### Calculated maximum zone-centre phonon frequency without LO shift, Debye temperature, longitudinal speed of sound and shear modulus of crystals of four elements

The table lists the maximum zone-centre phonon frequency without LO shift, Debye temperature, longitudinal speed of sound and shear modulus of 8 crystals of four elements. All values were calculated with PBE in Quantum ESPRESSO 7.5.

```
crystal    structure  max. phonon at Γ, no LO shift (cm⁻¹)  elastic Debye temperature (K)  longitudinal speed of sound (km/s)  shear modulus (GPa)
SiGe2SnO8       Pmmm                                   844                         693.26                               7.963                118.2
RbKLa2Te4       C2/m                                   139                         166.02                               3.031                 13.9
ZnCdSeS         Pmm2                                   255                         242.35                               4.169                 21.7
Mg2ZnCdS4      I-42m                                   332                         304.44                               5.201                 21.5
YAl2InN4       P-42m                                   647                         480.57                               6.808                 56.5
Mg2ZrTiS6         R3                                   348                         390.02                               6.091                 31.7
SrTi2PbO6       P4mm                                   747                         373.77                               4.605                 44.1
YScIn2N4        C2/m                                   562                         507.01                               6.482                 86.4
```

The highest maximum zone-centre phonon frequency without LO shift in the table belongs to SiGe2SnO8 (844 cm⁻¹). The lowest maximum zone-centre phonon frequency without LO shift belongs to RbKLa2Te4 (139 cm⁻¹). Shear modulus and maximum zone-centre phonon frequency without LO shift mostly rise together. A higher shear modulus usually comes with a higher maximum zone-centre phonon frequency without LO shift. YScIn2N4 and SrTi2PbO6 go against this trend. The shear modulus of YScIn2N4 is higher (86.4 GPa against 44.1 GPa). Yet its maximum zone-centre phonon frequency without LO shift is lower: 562 cm⁻¹ against 747 cm⁻¹. On average, the maximum zone-centre phonon frequency without LO shift is 312 cm⁻¹ for the 3 crystals that contain sulfur. For the rest, it is 588 cm⁻¹.